**Densities of states near the Fermi level of crystals of two elements**

Here you find calculated densities of states near the Fermi level for 17 crystals of two elements. The method is PBEsol, and the program is GPAW. Before these calculations, the structures were relaxed with a different method, PBE. No calculation is needed for the mean atomic mass. The formula gives it.

```
crystal   structure  DOS within 0.2 eV of the Fermi level (states/eV per atom)  mean atomic mass (u)
WPb2         P6_222                                                       0.70                199.41
LaBi      rock salt                                                       0.15                173.94
CaTl3    Cu3Au type                                                       0.60                163.30
TiPt           Pmma                                                       1.02                121.47
Ag2Sn3        P-3m1                                                       0.45                114.37
YSn3     Cu3Au type                                                       0.56                111.26
Cu2Pt     CdI2 type                                                       0.38                107.39
GeSn          I-4m2                                                       0.46                 95.67
AlIn2        I4/mmm                                                       0.48                 85.54
Cu3Sn      P6_3/mmc                                                       0.27                 77.34
Co2Ag     CdI2 type                                                       0.68                 75.25
TaO2       P4_2/mnm                                                       0.41                 70.98
LiCd          Fd-3m                                                       0.34                 59.67
FeNi           P4mm                                                       0.77                 57.27
Mg7Hf         Fm-3m                                                       0.90                 43.58
CuO2           Cmcm                                                       0.97                 31.85
CrH2       fluorite                                                       0.61                 18.00
```

The density of states near the Fermi level spans from 0.15 states/eV per atom for LaBi to 1.02 states/eV per atom for TiPt. Plot mean atomic mass against density of states near the Fermi level for these crystals. The points show no clear pattern. For CaTl3 and CrH2, the density of states near the Fermi level is close: 0.60 states/eV per atom versus 0.61 states/eV per atom. The mean atomic mass is not close: 163.30 u versus 18.00 u.